Crystals of space group Cmmm: maximum zone-centre phonon frequency without LO shift, refractive index and static permittivity

Listed below are 8 crystals of space group Cmmm together with their maximum zone-centre phonon frequency without LO shift, refractive index and static permittivity, as obtained from calculations with PBEsol in VASP.

| crystal | max. phonon at Γ, no LO shift (cm⁻¹) | long-wavelength refractive index | static relative permittivity |
|---|---|---|---|
| Mg7ZnO8 | 574.24 | 1.8 | 11.24 |
| SnSiO4 | 826.21 | 2.0 | 12.85 |
| Ca3CdO4 | 468.33 | 2.1 | 15.80 |
| HfSnO4 | 769.17 | 2.1 | 16.95 |
| Mg7ZnS8 | 355.91 | 2.4 | 18.65 |
| Hf2SiGeO8 | 826.74 | 2.1 | 20.93 |
| Hf3SiO8 | 829.91 | 2.1 | 34.45 |
| Mg3PbSe2S2 | 288.64 | 2.9 | 61.51 |

The static permittivity and the refractive index show a broad tendency to go together. Crystals with a higher static permittivity mostly also have a higher refractive index. The trend does not hold for all pairs. The static permittivity of Hf3SiO8 is higher than that of Mg7ZnS8 (34.45 against 18.65), but its refractive index is lower (2.1 against 2.4). The highest refractive index in the table belongs to Mg3PbSe2S2 (2.9), whereas the lowest refractive index is found for Mg7ZnO8 (1.8).